# Calculated minimum direct gap and ionisation energy for sheets that contain hafnium

Minimum direct gap and ionisation energy of 6 sheets that contain hafnium, from LDA calculations in Quantum ESPRESSO.

```
crystal	form	minimum direct gap (eV)	ionisation energy (eV)
HfS2	parallel, S over S	1.8	6.4
ZrHfBr2N2	single layer	2.2	6.4
Hf2Se3S	single layer	0.5	5.8
HfO2	3 layers	5.0	8.1
ZrHfN2Cl2	single layer	2.3	6.8
ZrHfI2N2	single layer	1.9	5.1
```

On the whole, the higher the ionisation energy, the larger the minimum direct gap. For HfS2 the ionisation energy is higher than for ZrHfI2N2 (6.4 eV, 5.1 eV), but the minimum direct gap is smaller (1.8 eV, 1.9 eV). Ionisation energy is highest for HfO2 (8.1 eV) and lowest for ZrHfI2N2 (5.1 eV).